## Calculated effective electron mass, density and mean nearest-neighbour distance of crystals of space group P-6m2

In this table, 7 crystals of space group P-6m2 appear with their effective electron mass, density and mean nearest-neighbour distance. None of the numbers were measured. All were calculated with PBEsol in GPAW.

```
crystal       electron mass (mₑ)  density (g/cm³)  mean nearest-neighbour distance (Å)
KZnSb                        0.1            4.091                                2.956
MgZnO2                       0.2            4.514                                2.007
Cs2Mg2I3Br3                  0.3            4.227                                2.996
CsRbMg2I3Br3                 0.3            4.067                                2.991
Mg3Te2Se                     0.3            4.643                                2.870
Cs2MgCdBr6                   0.4            4.457                                2.917
La2LuScO6                    1.0            6.433                                2.166
```

The highest density in the table belongs to La2LuScO6, at 6.433 g/cm³, and the lowest to CsRbMg2I3Br3, at 4.067 g/cm³. Sorting by mean nearest-neighbour distance brings out a trend: the density is mostly lower where the mean nearest-neighbour distance is larger, even if not in every case. One exception is Cs2Mg2I3Br3: its mean nearest-neighbour distance is larger than that of KZnSb (2.996 Å against 2.956 Å), yet its density is higher, at 4.227 g/cm³ against 4.091 g/cm³.